A table of distance to the site's neighbours, change in volume per atom and maximum gap near the Fermi level for barium-doped crystals

This table lists the distance to the site's neighbours, change in volume per atom and maximum gap near the Fermi level of 8 barium-doped crystals. All values were calculated with PBE in VASP.

```
crystal    crystal structure                                                             defect  mean distance to neighbours (Å)  change in volume (%)  max. gap near the Fermi level (eV)
K5Sr2Sb3              I4/mmm                                         Ba-doped, cell of 30 atoms                            3.936                  1.26                                0.46
TiSnPb2O6               P4mm                                         Ba-doped, cell of 40 atoms                            2.792                  0.49                                1.12
K2PH4N                    Pm                                         Ba-doped, cell of 32 atoms                            3.343                  0.30                                1.86
Cs2TeCl6               Fm-3m                                         Ba-doped, cell of 36 atoms                            3.546                 −3.98                                2.60
CsCdF3                  R-3m  Ba-doped, +3% biaxial strain in the (111) plane, cell of 40 atoms                            3.024                  0.40                                3.11
LaYO3                  P-3m1                                         Ba-doped, cell of 30 atoms                            2.782                  3.36                                3.67
LaNbO4                I4_1/a                                         Ba-doped, cell of 24 atoms                            2.690                  3.76                                4.12
CsHF2                 I4/mcm                                         Ba-doped, cell of 32 atoms                            2.751                  2.16                                6.24
```

Start with the extremes. Ba-doped CsHF2 has the largest maximum gap near the Fermi level in the table, at 6.24 eV. Ba-doped K5Sr2Sb3 has the smallest, at 0.46 eV. A rough rule holds in this set. A larger distance to the site's neighbours tends to come with a smaller maximum gap near the Fermi level. Treat it as a tendency only. Here is a case that breaks the rule. Ba-doped Cs2TeCl6 has a distance to the site's neighbours of 3.546 Å, Ba-doped TiSnPb2O6 one of 2.792 Å. So the distance to the site's neighbours is larger for Ba-doped Cs2TeCl6. Its maximum gap near the Fermi level is 2.60 eV, though, and that is larger than 1.12 eV for Ba-doped TiSnPb2O6. Split the table in two. The 3 crystals that contain caesium have a mean maximum gap near the Fermi level of 3.98 eV. The others have a mean of 2.25 eV.